Computed minimum direct gap, electron affinity and ionisation energy of films that contain germanium

This table holds minimum direct gap, electron affinity and ionisation energy of 15 films that contain germanium. None of it is measured. I calculated everything with HSE06@PBE in GPAW. I relaxed all crystal structures with PBE before these calculations.

| crystal | crystal structure | film | minimum direct gap (eV) | electron affinity (eV) | ionisation energy (eV) |
|---|---|---|---|---|---|
| Mg2Ge(111) | antifluorite | 11.1 Å | 1.2 | 2.572 | 3.532 |
| Si2Ge(001) | C2/c | 12.9 Å, H-capped | 1.4 | 3.515 | 4.778 |
| Ge2SnTe2Se(11-20) | P3m1 | 8.4 Å | 1.2 | 3.934 | 5.015 |
| HfGeTe4(110) | Cmc2_1 | 7.7 Å | 1.0 | 4.098 | 5.081 |
| Ge3TeSeS(010) | Cm | 10.0 Å | 1.1 | 4.113 | 5.217 |
| SiGe(11-20) | wurtzite | 5.9 Å, H-capped | 3.2 | 2.662 | 5.495 |
| Si4Ge(100) | C2/m | 5.6 Å, H-capped | 2.6 | 2.997 | 5.597 |
| GeSe2(100) | Fdd2 | 6.9 Å | 1.8 | 4.009 | 5.761 |
| Ag2GeS3(010) | Cmc2_1 | 7.0 Å | 2.4 | 4.213 | 6.584 |
| Ge2SiN4(010) | P2_1/m | 4.6 Å | 1.7 | 5.250 | 6.844 |
| Ge2N2O(110) | Imm2 | 11.8 Å | 3.1 | 4.806 | 7.720 |
| GeO2(001) | – | 7 Å, Ge at the surface | 2.0 | 6.487 | 8.493 |
| Li2WGeO6(11-20) | R-3 | 7.6 Å | 3.7 | 4.910 | 8.643 |
| SiGeO4(010) | Cmmm | 6.2 Å | 4.1 | 5.277 | 9.351 |
| RbKGeF6(11-20) | P3m1 | 8.8 Å | 7.5 | 2.305 | 9.836 |

A larger minimum direct gap tends to go with a higher ionisation energy, though not in every case. Compare SiGe(11-20) and Ge2SiN4(010). The minimum direct gap of SiGe(11-20) is larger (3.2 eV against 1.7 eV), but its ionisation energy, 5.495 eV, is lower than that of Ge2SiN4(010), 6.844 eV. Si2Ge(001) and Ge3TeSeS(010) break the tendency too. Si2Ge(001) has the larger minimum direct gap (1.4 eV against 1.1 eV), yet its ionisation energy is lower (4.778 eV against 5.217 eV). RbKGeF6(11-20) has the largest minimum direct gap in the table, 7.5 eV. HfGeTe4(110) has the smallest, 1.0 eV. I split the table: 3 crystals contain tellurium, with a mean minimum direct gap of 1.1 eV. The rest have a mean of 2.9 eV.